# Crystals that contain oxygen compared by band gaps

Unnamed-code calculations with DD-r2SCANH gave the band gaps of the 20 crystals that contain oxygen in the table. Relaxation of the structures had been done earlier, with r2SCAN. Mean atomic masses come from the chemical formulas, not from the calculations.

```
crystal     structure  band gap (eV)  mean atomic mass (u)
MgO         rock salt           8.62                  20.2
ZrO2           Pca2_1           6.16                  41.1
BaSrZr2O6       I-42m           5.99                  50.3
ZrO2           P2_1/c           5.94                  41.1
La2MgTiO6         R-3           5.63                  44.6
Ba3ZrSn2O9      P-3m1           5.57                  59.0
Ca2SiGeO6       Fm-3m           5.57                  27.7
Ba3HfSn2O9      P-3m1           5.45                  64.8
Ba2TiSnO6       Fm-3m           5.19                  53.7
Nb2O5            C2/m           5.08                  38.0
Hf3TiO8          Immm           4.87                  59.3
Ba2HfTiO6       Fm-3m           4.60                  59.7
YCuO2            R-3m           4.55                  46.1
Ba2ZrTiO6       Fm-3m           4.46                  51.0
LaY2Cu3O6        C2/m           4.45                  50.3
LaCuO2           R-3m           4.45                  58.6
La2YCu3O6        C2/m           4.43                  54.4
Sr2TiO4        I4/mmm           4.30                  41.0
V2MoO8           Cmm2           2.63                  29.6
Ba2SiGeO6       Fm-3m           2.57                  47.1
```

Here the band gap gives no clear indication of the mean atomic mass. The band gap ranges from 2.57 eV for Ba2SiGeO6 to 8.62 eV for MgO.